## Computed formation energy, shear modulus and bulk modulus across crystals that contain sulfur

Runs with PET-MAD-S 1.6+D3(BJ) in UPET give the formation energy, shear modulus and bulk modulus of 10 crystals that contain sulfur shown below. The formula alone fixes the mean atomic mass, so no calculation enters that column.

| crystal | structure | formation energy (eV/atom) | shear modulus (GPa) | bulk modulus (GPa) | mean atomic mass (u) |
|---|---|---|---|---|---|
| AlPSe2S2 | P-4 | -0.623 | 10.05 | 18 | 46.7 |
| In4Te2SeS | Pm | -0.557 | 15.48 | 28 | 103.2 |
| BiSb3Te4S2 | Cm | -0.224 | 17.88 | 32 | 114.9 |
| GaInSeS | P-6m2 | -0.696 | 18.42 | 32 | 73.9 |
| Hf2Se3S | Cm | -1.635 | 22.24 | 33 | 104.3 |
| Sn3Se2S4 | P3m1 | -0.534 | 21.59 | 39 | 71.4 |
| GeSnS4 | P2/m | -0.463 | 22.21 | 42 | 53.3 |
| Mo4TeSe2S5 | Pm | -0.871 | 32.69 | 46 | 69.1 |
| Zn2Cd4TeS5 | P3m1 | -0.824 | 18.12 | 61 | 72.4 |
| Cs2TaNbS6 | Fm-3m | -1.284 | 52.80 | 83 | 73.2 |

A higher bulk modulus mostly goes with a higher shear modulus. Compare Zn2Cd4TeS5 with Hf2Se3S: the bulk modulus of Zn2Cd4TeS5 is higher at 61 GPa (against 33 GPa), but its shear modulus of 18.12 GPa is lower than the 22.24 GPa of Hf2Se3S.

The bulk modulus ranges from 18 GPa for AlPSe2S2 to 83 GPa for Cs2TaNbS6. Splitting the table gives a mean bulk modulus of 33 GPa for the 6 crystals that contain selenium and 54 GPa for the rest.